For 14 crystals with the Heusler structure I calculated the lattice parameter a, formation energy and density with PBE, using CP2K, and collected the results below.

| crystal | a (Å) | formation energy (eV/atom) | density (g/cm³) |
|---|---|---|---|
| Li2TiAl | 6.204 | 0.072 | 2.5 |
| Li2CuSn | 6.364 | −0.154 | 5.1 |
| Zr2HfZn | 6.890 | 0.009 | 8.7 |
| Ta2ZnMo | 6.436 | 0.048 | 13.0 |
| Al2NiW | 6.060 | 0.008 | 8.8 |
| LiZn2Ru | 6.038 | −0.106 | 7.2 |
| TaAlFe2 | 5.903 | −0.406 | 10.3 |
| Zn2AuPd | 6.259 | −0.378 | 11.8 |
| Ta2CdMo | 6.597 | 0.298 | 13.2 |
| Sc2ZnPt | 6.631 | −0.840 | 8.0 |
| ScZn2Au | 6.422 | −0.477 | 9.3 |
| Zn2AgAu | 6.362 | −0.161 | 11.2 |
| TiAlRu2 | 6.100 | −0.736 | 8.1 |
| TiAlW2 | 6.305 | 0.231 | 11.7 |

Density and lattice parameter a show no clear connection in this set of crystals. 5 of the crystals contain aluminium. Their lattice parameter a averages 6.114 Å, while the others come to 6.444 Å. With lattice parameter a values of 6.597 Å and 6.631 Å, Ta2CdMo and Sc2ZnPt are almost level. Their density is not, at 13.2 g/cm³ for Ta2CdMo and 8.0 g/cm³ for Sc2ZnPt.